**Calculated values of band gap and effective electron mass for crystals of space group Pm**

In the table that follows, 13 crystals of space group Pm are listed together with their band gap and effective electron mass. These values were not measured but calculated, with PW91 in GPAW. Relaxation of the crystal structures had been carried out earlier, with PBEsol. The mean atomic mass listed in the table followed from the formula alone, not from the calculations.

| crystal | band gap (eV) | mean atomic mass (u) | electron mass (mₑ) |
|---|---|---|---|
| Si3GeSn2N8 | 1.9 | 36 | 0.327 |
| Mg4TeSeS2 | 1.7 | 46 | 0.227 |
| Mg7CdTe2Se2S4 | 1.6 | 51 | 0.213 |
| Al4Ga4As5P3 | 1.1 | 53 | 0.151 |
| MgSn3O4 | 1.0 | 56 | 0.930 |
| Na2Li2ScNbN4 | 1.0 | 25 | 0.439 |
| Mg2Cd2TeSeS2 | 0.9 | 68 | 0.171 |
| Mg4ZnCdAs4 | 0.5 | 57 | 0.056 |
| Al4Ga2Sb3As3 | 0.5 | 70 | 0.063 |
| Al4Ga2Sb3P3 | 0.4 | 59 | 0.162 |
| Al4Ga2Sb3AsP2 | 0.4 | 62 | 0.110 |
| MgCd7Te2Se2S4 | 0.4 | 85 | 0.102 |
| Al4Ga2Sb3As2P | 0.4 | 66 | 0.087 |

- In most cases, a crystal with a higher mean atomic mass than another had a smaller effective electron mass.
- One exception was Mg2Cd2TeSeS2: its mean atomic mass was higher than that of Mg4ZnCdAs4 (68 u against 57 u), yet its effective electron mass, 0.171 mₑ, was larger than the 0.056 mₑ of Mg4ZnCdAs4.
- Splitting the table into the 5 crystals that contain arsenic and the rest gave mean values of the effective electron mass of 0.093 mₑ and 0.321 mₑ, respectively.